Calculated mean nearest-neighbour distance and surface energy of films with (110) faces

This table contains mean nearest-neighbour distance and surface energy of 20 films with (110) faces. The values come from MEAM calculations run in LAMMPS.

```
crystal        crystal structure    film  mean nearest-neighbour distance (Å)  surface energy (J/m²)
Ir(110)                      fcc  12.2 Å                               2.7124                  3.059
Mo(110)                      bcc  15.7 Å                               2.7250                  2.844
AlN(110)               rock salt   4.3 Å                               2.0185                  2.805
FeCo(110)              CsCl type  12.1 Å                               2.4455                  2.473
Fe4Co(110)                  I4/m  13.5 Å                               2.4566                  2.455
FeCo3(110)                P4/mmm   3.5 Å                               2.3251                  2.106
Co(110)                      fcc  16.2 Å                               2.4562                  2.086
FeNi(110)                 P4/mmm   3.5 Å                               2.4187                  2.062
Ti3Pd5(110)               P4/mmm   4.7 Å                               2.7341                  1.877
AlPt(110)              CsCl type  10.9 Å                               2.6209                  1.847
Mn2FeCo(110)               F-43m   4.0 Å                               2.4699                  1.805
MnFeNi2(110)                Pmmm   6.3 Å                               2.4962                  1.739
MnCo3(110)                  Pmmm   8.1 Å                               2.4540                  1.736
FePd3(110)                  Pmmm   6.7 Å                               2.6922                  1.652
AlPd(110)                  P2_13  10.3 Å                               2.4648                  1.536
Al5CoNi4(110)             P4/mmm   6.0 Å                               2.4542                  1.523
Al3CoNi2(110)             P4/mmm   6.0 Å                               2.4349                  1.496
Al2CoNi(110)              P4/mmm  10.2 Å                               2.4311                  1.491
Mn2CoNi(110)              P4/mmm   8.1 Å                               2.4489                  1.084
LiMg(110)              CsCl type  14.5 Å                               2.9365                  0.578
```

Ir(110) has the highest surface energy, at 3.059 J/m². LiMg(110) has the lowest, at 0.578 J/m². In this table, surface energy and mean nearest-neighbour distance appear unrelated. Mo(110) and AlN(110) are nearly matched in surface energy, at 2.844 J/m² and 2.805 J/m². Their mean nearest-neighbour distance values, 2.7250 Å and 2.0185 Å, are not.